## Computed values of formation energy, volume per atom and maximum atomic spin moment for crystals that contain arsenic

I used VASP with PBE+U to calculate the formation energy, volume per atom and maximum atomic spin moment of 10 crystals that contain arsenic. The table collects the results. The column with the mean atomic mass is taken from the formula, not from the calculations.

| crystal | formation energy (eV/atom) | mean atomic mass (u) | volume per atom (Å³) | max. spin moment of an atom (μB) |
|---|---|---|---|---|
| LiMnAsO5 (P-1) | −1.88 | 27 | 10.9 | 3.15 |
| Mg2CrAs2O9 (Iba2) | −2.15 | 28 | 14.7 | 2.21 |
| LiCrAsO4 (Pnma) | −2.01 | 28 | 11.6 | 3.73 |
| FeAs2O6 (Pmna) | −1.59 | 34 | 17.6 | 3.75 |
| MnCoAs2O7 (C2) | −1.74 | 34 | 12.8 | 4.64 |
| Fe4As2O9 (P2_1/c) | −1.67 | 34 | 13.4 | 4.29 |
| SrMnAs2O7 (P-1) | −2.21 | 37 | 13.8 | 4.64 |
| MnAgAsO4 (P-1) | −1.58 | 43 | 14.2 | 4.62 |
| EuGa2As2 (P2/m) | −0.65 | 88 | 24.8 | 6.74 |
| Eu2AuAsP (Cmc2_1) | −0.89 | 121 | 26.5 | 6.70 |

In most pairs of crystals, the one with the higher formation energy also has the higher mean atomic mass. I note LiMnAsO5 and SrMnAs2O7 as one departure from the rule. The formation energy of LiMnAsO5 (−1.88 eV/atom) is higher than that of SrMnAs2O7 (−2.21 eV/atom), and still its mean atomic mass, 27 u, is lower than 37 u. Of the crystals listed, EuGa2As2 has the highest formation energy (−0.65 eV/atom) and SrMnAs2O7 the lowest formation energy (−2.21 eV/atom).